The table lists the volume per atom and density of 16 crystals of three elements, calculated with PBE in CP2K 2026.2. Mean atomic masses follow from the composition and are not outputs of the calculations.

```
crystal           structure  volume per atom (Å³)  mean atomic mass (u)  density (g/cm³)
WSiGe                    Cm                  14.6                 94.85           10.769
TaSbO5                 P2/m                  14.4                 54.67            6.324
InNiPd2               F-43m                  15.6                 96.59           10.255
Hf3Cu4Ge2             P-62m                  15.8                103.88           10.935
MgSc2O4              I4/mmm                  11.2                 25.46            3.765
Co2NiSi6               Cmcm                  12.9                 38.34            4.920
LaScO3     cubic perovskite                  13.5                 46.37            5.685
Al3NiPt                P3m1                  15.1                 66.94            7.339
Al3CuPt                I4mm                  14.7                 67.91            7.692
Cd3Se2S                Imm2                  28.7                 87.87            5.086
GaInO3                  R32                  11.8                 46.51            6.568
In3SbAs2               Imm2                  32.1                102.68            5.308
LiScS2                 R-3m                  18.1                 29.00            2.667
Nb2CN                  Pmm2                  11.4                 52.96            7.736
Re2WO9               P4/mmm                  13.5                 58.35            7.198
HgCdSe2              Pmn2_1                  30.7                117.74            6.376
```

In most cases, the volume per atom is larger where the mean atomic mass is higher. The trend does not hold for Re2WO9 and LiScS2. Although the mean atomic mass of Re2WO9 is higher (58.35 u versus 29.00 u), its volume per atom, 13.5 Å³, is smaller than that of LiScS2, 18.1 Å³. A mean volume per atom of 12.9 Å³ is found for the 5 crystals that contain oxygen, against 19.1 Å³ for all others.